### Films that contain phosphorus and their calculated minimum direct gap and electron affinity

Calculations with r2SCAN+D3(BJ) in GPAW give the minimum direct gap and electron affinity listed below for 6 films that contain phosphorus. The structures entering these calculations were taken from an earlier relaxation with r2SCAN.

```json
[
  {"crystal": "BP(110)", "crystal structure": "zinc blende", "film": "11.2 Å", "minimum direct gap (eV)": 1.38, "electron affinity (eV)": 5.3},
  {"crystal": "Al3As2P(11-20)", "crystal structure": "P3m1", "film": "9.9 Å", "minimum direct gap (eV)": 1.41, "electron affinity (eV)": 4.5},
  {"crystal": "AlGaPN(11-20)", "crystal structure": "P3m1", "film": "8.7 Å", "minimum direct gap (eV)": 1.10, "electron affinity (eV)": 4.1},
  {"crystal": "AlGa2As2P(010)", "crystal structure": "Imm2", "film": "7.9 Å", "minimum direct gap (eV)": 1.80, "electron affinity (eV)": 4.1},
  {"crystal": "AlGaInP3(010)", "crystal structure": "Cm", "film": "7.9 Å", "minimum direct gap (eV)": 1.90, "electron affinity (eV)": 4.0},
  {"crystal": "AlP(10-10)", "crystal structure": "wurtzite", "film": "13.4 Å", "minimum direct gap (eV)": 2.32, "electron affinity (eV)": 3.8}
]
```

The table shows a tendency for the minimum direct gap to be smaller in crystals whose electron affinity is larger. One exception concerns Al3As2P(11-20) and AlGaPN(11-20). The electron affinity is larger for Al3As2P(11-20) (4.5 eV) than for AlGaPN(11-20) (4.1 eV), while the minimum direct gap of Al3As2P(11-20), at 1.41 eV, is larger than that of AlGaPN(11-20), at 1.10 eV. Averaged over the 3 crystals that contain gallium, the electron affinity is 4.1 eV. For the remaining crystals the mean is 4.5 eV.